What we had here were 10 crystals that contain aluminium, and for each of them we calculated the mean nearest-neighbour distance and density of states near the Fermi level with r2SCAN, using VASP 6.6.1.

| crystal | structure | mean nearest-neighbour distance (Å) | DOS within 0.2 eV of the Fermi level (states/eV per atom) |
|---|---|---|---|
| CaAl6 | Pm-3m | 2.73 | 0.129 |
| Al4CuIr | P4/mmm | 2.54 | 0.362 |
| TiAl2 | Cmmm | 2.72 | 0.394 |
| AlBSbN | Cm | 1.87 | 0.204 |
| Cr3AlB4 | Pmmm | 1.95 | 0.404 |
| ZrTiTaAl5 | P4/mmm | 2.82 | 0.384 |
| Al2Ni | C2/m | 2.48 | 0.375 |
| Ti3Al2Cu2 | I4mm | 2.63 | 0.635 |
| NbAl6Mo | P4/mmm | 2.69 | 0.417 |
| AlCu3Ag4 | Pmm2 | 2.64 | 0.271 |

Of all the crystals, Ti3Al2Cu2 had the highest density of states near the Fermi level, 0.635 states/eV per atom, and CaAl6 had the lowest density of states near the Fermi level, 0.129 states/eV per atom. Between mean nearest-neighbour distance and density of states near the Fermi level we found no clear relation in this table. When we split the table, the 3 crystals that contain titanium averaged a density of states near the Fermi level of 0.471 states/eV per atom and the rest one of 0.309 states/eV per atom. For CaAl6 and TiAl2 the mean nearest-neighbour distance was practically the same (2.73 Å and 2.72 Å), while the density of states near the Fermi level was not, with 0.129 states/eV per atom for CaAl6 and 0.394 states/eV per atom for TiAl2.